We report calculated bulk modulus, shear modulus, maximum zone-centre phonon frequency without LO shift and mean nearest-neighbour distance for 14 crystals of space group Cm. Calculations used PET-OMAD-S in UPET 0.3.1.

```
crystal,bulk modulus (GPa),shear modulus (GPa),"max. phonon at Γ, no LO shift (cm⁻¹)",mean nearest-neighbour distance (Å)
GeSn3Pb3,35.8,14,191,2.793
GaIn4BSb6,47.9,21,477,2.615
Ge3TeSeS,42.1,26,224,2.609
Hg6TeSe2S3,50.5,13,261,2.585
Zn2Cd3HgSe6,53.7,17,208,2.523
Al4AsP3,78.7,41,428,2.376
Ga7As3P4,71.6,42,363,2.373
Zr2HfMoC4,242.2,155,680,2.248
AlIn2As2N,76.4,35,668,2.184
InB4P5,132.8,93,749,2.020
Si4GeSn2C5,150.7,99,789,1.993
ScGa4InN6,161.6,72,675,1.972
InB5As3N3,135.3,83,1272,1.670
InB2N3,156.6,64,1221,1.562
```

A larger mean nearest-neighbour distance is mostly accompanied by a lower maximum zone-centre phonon frequency without LO shift. For GaIn4BSb6 and Zn2Cd3HgSe6 the trend does not hold: GaIn4BSb6 has the larger mean nearest-neighbour distance (2.615 Å, 2.523 Å for Zn2Cd3HgSe6), and its maximum zone-centre phonon frequency without LO shift of 477 cm⁻¹ is higher than the 208 cm⁻¹ of Zn2Cd3HgSe6. GeSn3Pb3 has the largest mean nearest-neighbour distance in the table (2.793 Å), and InB2N3 has the smallest mean nearest-neighbour distance (1.562 Å).